Films that contain tungsten: density of states near the Fermi level and work function

For 6 films that contain tungsten we calculated the density of states near the Fermi level and work function with optB88-vdW, using SIESTA 5.4.2, and the results are collected in the following table. We took the crystal structures as relaxed beforehand with r2SCAN.

```
crystal       crystal structure    film  DOS within 0.2 eV of the Fermi level (states/eV per atom)  work function (eV)
AuW(110)              CsCl type   9.0 Å                                                       1.18               5.063
Ta3WMo2(110)             P4/mmm   9.0 Å                                                       0.86               4.359
WMo(010)                   Cmme   4.5 Å                                                       1.01               4.357
AlWMo(100)                 I4mm   4.8 Å                                                       1.02               3.755
V4W3(001)                I4/mmm  10.6 Å                                                       1.36               3.738
Ti5Ru4W(101)             P4/mmm   9.0 Å                                                       0.67               3.334
```

The density of states near the Fermi level spans from 0.67 states/eV per atom for Ti5Ru4W(101) to 1.36 states/eV per atom for V4W3(001). For these crystals, the work function and the density of states near the Fermi level seem to vary independently of each other. A similar work function does not mean a similar density of states near the Fermi level: AlWMo(100) has 3.755 eV and V4W3(001) has 3.738 eV, but their densities of states near the Fermi level are 1.02 states/eV per atom and 1.36 states/eV per atom.